Crystals that contain magnesium: density, mean nearest-neighbour distance, formation energy and band gap

Set: 10 crystals that contain magnesium. Quantities: density, mean nearest-neighbour distance, formation energy and band gap. Source: PBEsol calculations in SIESTA 5.4.2.

| crystal | structure | density (g/cm³) | mean nearest-neighbour distance (Å) | formation energy (eV/atom) | band gap (eV) |
|---|---|---|---|---|---|
| MgInSb | half-Heusler | 4.954 | 3.051 | 0.0765 | 0.0 |
| Mg5Zn3 | Amm2 | 3.622 | 2.884 | 0.0003 | 0.0 |
| LuYMg6 | P4/mmm | 3.519 | 3.229 | −0.0399 | 0.0 |
| MgIn2Sn | Cmmm | 6.256 | 3.200 | −0.0683 | 0.0 |
| SrMg2Al2 | Cm | 2.484 | 2.875 | −0.1087 | 0.0 |
| MgSnAs2 | I-42d | 4.346 | 2.627 | −0.2612 | 0.5 |
| CaMgW2Se8 | I-4 | 5.747 | 2.429 | −0.4668 | 0.0 |
| Mg2PbS3 | P-3m1 | 4.764 | 2.684 | −1.2110 | 1.3 |
| MgS | rock salt | 2.650 | 2.604 | −1.6170 | 2.7 |
| Mg2CdO3 | I4/mmm | 5.258 | 2.127 | −2.2145 | 1.1 |

In most cases, where the mean nearest-neighbour distance is larger, the formation energy is higher. LuYMg6 goes against this. Its mean nearest-neighbour distance is larger than that of MgInSb (3.229 Å against 3.051 Å). Yet its formation energy is lower (−0.0399 eV/atom against 0.0765 eV/atom). Mean nearest-neighbour distance: 2.627 Å for MgSnAs2, 2.604 Å for MgS. Formation energy: −0.2612 eV/atom and −1.6170 eV/atom. Close in the first, clearly apart in the second. The mean nearest-neighbour distance is largest for LuYMg6 and smallest for Mg2CdO3. The two values are 3.229 Å and 2.127 Å.

The band gaps here come from PBEsol. They are usually smaller than measured values.